This table holds 14 crystals of space group Amm2. For each one it gives the mean nearest-neighbour distance, formation energy and density, as calculated with PBEsol in VASP 6.6.1.

| crystal | mean nearest-neighbour distance (Å) | formation energy (eV/atom) | density (g/cm³) |
|---|---|---|---|
| NiCu2Ag3Sn2 | 2.6967 | 0.02 | 9.8 |
| Al3GaSb3P | 2.5260 | -0.14 | 4.2 |
| CdHg3TeSeS2 | 2.5977 | -0.23 | 7.2 |
| Ge3Sn3TeSe3S2 | 2.7031 | -0.28 | 5.8 |
| TiTaNbRu3 | 2.6348 | -0.41 | 11.5 |
| ZrHfCo4SiGe3 | 2.3661 | -0.61 | 9.0 |
| ZrHf3Se8 | 2.6503 | -1.05 | 7.6 |
| KScPb2O6 | 2.1715 | -1.51 | 6.5 |
| BaSrRu2O6 | 2.1087 | -1.82 | 6.9 |
| MnAlBi2O6 | 1.9448 | -1.82 | 8.4 |
| NbGaPb2O6 | 2.0377 | -1.96 | 8.8 |
| Li2NbSbO6 | 1.9016 | -1.98 | 3.8 |
| TaWO5 | 1.9196 | -2.47 | 7.8 |
| Ca2ZrSnO6 | 2.0926 | -2.77 | 4.7 |

Ge3Sn3TeSe3S2 has the largest mean nearest-neighbour distance in the table, 2.7031 Å. Li2NbSbO6 has the smallest, 1.9016 Å. As a rule, the formation energy is higher where the mean nearest-neighbour distance is larger. The rule does not always hold. Among the departures from this tendency is ZrHf3Se8. Its mean nearest-neighbour distance of 2.6503 Å exceeds the 2.5260 Å of Al3GaSb3P, whereas its formation energy (-1.05 eV/atom) is lower than the -0.14 eV/atom found for Al3GaSb3P. Keep in mind that these calculations do not show whether every crystal can be made. Some exist only on paper.